Ionisation energy and minimum direct gap of films that contain indium from calculation

Calculations with SCAN in VASP supply the ionisation energy and minimum direct gap of the 19 films that contain indium gathered in the following table. Prior to the calculations, r2SCAN was used to relax the crystal structures.

| crystal | crystal structure | film | ionisation energy (eV) | minimum direct gap (eV) |
|---|---|---|---|---|
| AlIn2As2P(010) | Imm2 | 12.5 Å | 5.152 | 1.34 |
| In3SbAsP(010) | Cm | 8.7 Å | 5.048 | 1.13 |
| Sc2InN3(10-10) | P-3m1 | 11.1 Å | 3.764 | 0.52 |
| In3SbAs2(100) | I-4m2 | 8.8 Å | 4.807 | 0.76 |
| In2AsP(11-20) | R3m | 6.3 Å | 5.258 | 1.10 |
| ScInO3(0001) | R-3 | 19.1 Å | 6.425 | 3.43 |
| AlIn2SbAs2(100) | Imm2 | 8.7 Å | 5.044 | 1.14 |
| Ga2InSb3(100) | I-4m2 | 8.9 Å | 4.601 | 0.53 |
| LiInSe2(010) | Pna2_1 | 12.6 Å | 6.305 | 2.24 |
| GaInSb2(11-20) | R3m | 9.1 Å | 4.692 | 0.88 |
| CuInS2(110) | I-42d | 7.8 Å | 5.238 | 0.94 |
| InAgS2(010) | Pna2_1 | 8.2 Å | 6.103 | 1.61 |
| InAgSe2(110) | I-42d | 10.7 Å | 5.876 | 1.27 |
| InSb(11-20) | wurtzite | 9.2 Å | 4.902 | 1.09 |
| Al2InSb3(11-20) | P3m1 | 8.9 Å | 4.967 | 1.34 |
| InN(10-10) | wurtzite | 12.3 Å | 5.273 | 0.31 |
| InAlSb2(11-20) | P3m1 | 8.9 Å | 5.071 | 1.47 |
| Al3InN4(010) | Cm | 8.0 Å | 5.572 | 1.92 |
| AlIn2AsP2(010) | Cm | 4.1 Å | 5.717 | 2.21 |

Across the table, the ionisation energy is highest for ScInO3(0001) (6.425 eV) and lowest for Sc2InN3(10-10) (3.764 eV). As a rule, the ionisation energy tends to be higher where the minimum direct gap is larger. An exception appears with Al2InSb3(11-20) and InN(10-10). Although Al2InSb3(11-20) has the larger minimum direct gap (1.34 eV against 0.31 eV), its ionisation energy of 4.967 eV is lower than the 5.273 eV of InN(10-10). Among the 8 crystals that contain antimony, the mean ionisation energy is 4.891 eV, compared with 5.517 eV for the remaining ones.